The numbers in this table are calculated, not measured: density, mean nearest-neighbour distance and formation energy for 8 crystals that contain sulfur, from LDA runs in GPAW.

| crystal | density (g/cm³) | mean nearest-neighbour distance (Å) | formation energy (eV/atom) |
|---|---|---|---|
| Na2SrGeS4 (I-42m) | 3.08 | 2.421 | -1.2554 |
| TiS2 (Pa-3) | 3.66 | 2.416 | -1.1852 |
| Y4P2S3 (P-6m2) | 4.09 | 2.667 | -1.7198 |
| VS2 (CdI2 type) | 4.13 | 2.311 | -1.0739 |
| MgSnPbS3 (P3m1) | 5.69 | 2.740 | -0.8550 |
| TaMoSe2S2 (P3m1) | 7.36 | 2.452 | -0.9661 |
| Hg2SeS (P-4m2) | 8.08 | 2.555 | -0.2476 |
| Pt3SnS4 (Pmmm) | 8.84 | 2.325 | -0.4444 |

The formation energy runs from -1.7198 eV/atom for Y4P2S3 up to -0.2476 eV/atom for Hg2SeS. On the whole, crystals with a higher formation energy also have a higher density, though not every pair follows this. Compare Na2SrGeS4 with Y4P2S3: formation energy is -1.2554 eV/atom and -1.7198 eV/atom, density is 3.08 g/cm³ and 4.09 g/cm³. So Na2SrGeS4 has the higher formation energy but the lower density.